### Table of formation energies: crystals that contain sulfur

I ran rev-vdW-DF2 calculations in Quantum ESPRESSO 7.5 for 9 crystals that contain sulfur and collected their formation energies in the table below. Unlike the other columns, the mean atomic mass follows directly from the formula.

```
crystal            mean atomic mass (u)  formation energy (eV/atom)
PtSn2Se4S2 (P3m1)                  90.3                      -0.383
Ge4AsS2Cl (Pm)                     58.1                      -0.296
TaS2 (Pa-3)                        81.7                      -0.785
GeSeS (Pm)                         61.2                      -0.204
SbS2 (C2/m)                        62.0                      -0.332
CdSn3S4 (P4mm)                     74.6                      -0.414
In4Se3S (P3m1)                     91.0                      -0.515
Pb8Te3Se4S (Pm)                   149.3                      -0.493
Ge4Se3S (Cm)                       69.9                      -0.294
```

Of all entries, GeSeS comes out with the highest formation energy (-0.204 eV/atom). The lowest formation energy is that of TaS2, at -0.785 eV/atom. Sorting by mean atomic mass roughly reverses the order by formation energy, since higher mean atomic masses tend to come with lower formation energies.

I note Pb8Te3Se4S against TaS2 as an exception: the mean atomic mass is 149.3 u vs. 81.7 u, so the mean atomic mass of Pb8Te3Se4S is higher, while its formation energy, -0.493 eV/atom, is higher than the -0.785 eV/atom I get for TaS2. The 3 crystals that contain germanium have a mean formation energy of -0.265 eV/atom, the others one of -0.487 eV/atom.